### Calculated maximum zone-centre phonon frequency without LO shift and lattice parameter c for crystals of space group I-42d that contain sulfur

The following maximum zone-centre phonon frequency without LO shift and lattice parameter c values were obtained from Quantum ESPRESSO 7.5 calculations with PBEsol. The set comprised 9 crystals of space group I-42d that contain sulfur.

```
crystal  max. phonon at Γ, no LO shift (cm⁻¹)   c (Å)
B2CS                                  1022.83   8.177
Al2CS                                  767.17   9.679
CuBS2                                  661.47   9.014
ZnBeS2                                 571.59  10.063
SiS2                                   541.46   8.606
LiAlS2                                 436.22  10.147
GaCuS2                                 357.86  10.478
AgGaS2                                 352.97  10.495
SnS2                                   347.09  10.025
```

In most cases, the crystals with the higher maximum zone-centre phonon frequency without LO shift showed the smaller lattice parameter c. Against the tendency, Al2CS shows a higher maximum zone-centre phonon frequency without LO shift than SiS2 (767.17 cm⁻¹ vs. 541.46 cm⁻¹), while its lattice parameter c is larger (9.679 Å vs. 8.606 Å).

Comparing LiAlS2 with SnS2 gave one more exception. For LiAlS2, the maximum zone-centre phonon frequency without LO shift was higher (436.22 cm⁻¹ as opposed to 347.09 cm⁻¹), whereas the lattice parameter c was larger (10.147 Å as opposed to 10.025 Å). The largest lattice parameter c in the table belonged to AgGaS2, at 10.495 Å, and the smallest to B2CS, at 8.177 Å.